## Results for crystals of space group P4/mmm that contain copper: formation energy, lattice parameter a, Fermi velocity and density of states near the Fermi level

This table gathers calculated values of the formation energy, lattice parameter a, Fermi velocity and density of states near the Fermi level for 6 crystals of space group P4/mmm that contain copper. All of them come from optB86b-vdW calculations run in VASP.

\begin{tabular}{lrrrr}
\hline
crystal & formation energy (eV/atom) & a (Å) & mean Fermi velocity (×10⁵ m/s) & DOS within 0.2 eV of the Fermi level (states/eV per atom) \\
\hline
CuIr & 0.273 & 2.66 & 3.286 & 1.6 \\
NiCu2Pt & -0.066 & 3.65 & 2.615 & 1.3 \\
InNiCu2 & -0.021 & 3.72 & 6.064 & 0.5 \\
AlNiCu2 & -0.290 & 3.56 & 5.693 & 0.5 \\
LiZnCu2 & -0.103 & 3.69 & 10.333 & 0.3 \\
ZnGaCu2 & -0.067 & 3.92 & 11.638 & 0.2 \\
\hline
\end{tabular}

Of the crystals in the table, ZnGaCu2 has the largest lattice parameter a, at 3.92 Å, and CuIr the smallest lattice parameter a, at 2.66 Å. In general, a larger lattice parameter a goes along with a lower density of states near the Fermi level in these crystals, with some exceptions. The tendency does not hold for NiCu2Pt and AlNiCu2. Here the crystal with the larger lattice parameter a is NiCu2Pt (3.65 Å against 3.56 Å), but the density of states near the Fermi level of NiCu2Pt (1.3 states/eV per atom) is higher than that of AlNiCu2 (0.5 states/eV per atom). The comparison of NiCu2Pt with LiZnCu2 shows that nearly equal lattice parameter a (3.65 Å against 3.69 Å) can come with a clearly different density of states near the Fermi level (1.3 states/eV per atom against 0.3 states/eV per atom).